Computed work function and mean nearest-neighbour distance of films with (110) faces

Using Quantum ESPRESSO with PBE, the work function and mean nearest-neighbour distance were calculated for 17 films with (110) faces, and the table below presents them side by side.

| crystal | crystal structure | film | work function (eV) | mean nearest-neighbour distance (Å) |
|---|---|---|---|---|
| FeCoPt2(110) | Pmmm | 8.8 Å | 5.171 | 2.5964 |
| FeNi(110) | P4/mmm | 5.3 Å | 4.595 | 2.4813 |
| Zn2NiCu(110) | P4/mmm | 7.7 Å | 4.485 | 2.4988 |
| Na2SeO(110) | P4/mmm | 6.2 Å | 4.316 | 2.5209 |
| Ag(110) | fcc | 4.4 Å | 4.279 | 2.8569 |
| IrSn4(110) | Ccce | 5.6 Å | 4.261 | 2.6696 |
| Li3Zn2Al5(110) | – | 11 Å, Zn at the surface | 4.216 | 2.7247 |
| AuSn4(110) | Ccce | 11.6 Å | 4.113 | 2.8470 |
| ScRu(110) | CsCl type | 4.5 Å | 4.022 | 2.6439 |
| PtRhPb4(110) | Cmme | 10.1 Å | 3.975 | 2.8171 |
| NbW(110) | Cmme | 9.2 Å | 3.956 | 2.6585 |
| In4Au(110) | Ccce | 8.6 Å | 3.898 | 2.8348 |
| TiTaNbC3(110) | I4mm | 4.4 Å | 3.431 | 2.1455 |
| TiN(110) | – | 8 Å, Ti at the surface | 3.043 | 2.0261 |
| Sc3Se2S(110) | – | 12 Å, S at the surface | 2.939 | 2.6183 |
| Ba2InBi(110) | Amm2 | 5.4 Å | 2.890 | 3.3822 |
| NaLiGaPTe(110) | – | 10 Å, Na at the surface | 2.511 | 2.5568 |

Comparing the mean nearest-neighbour distance with the work function across the table, we find no consistent pattern connecting them.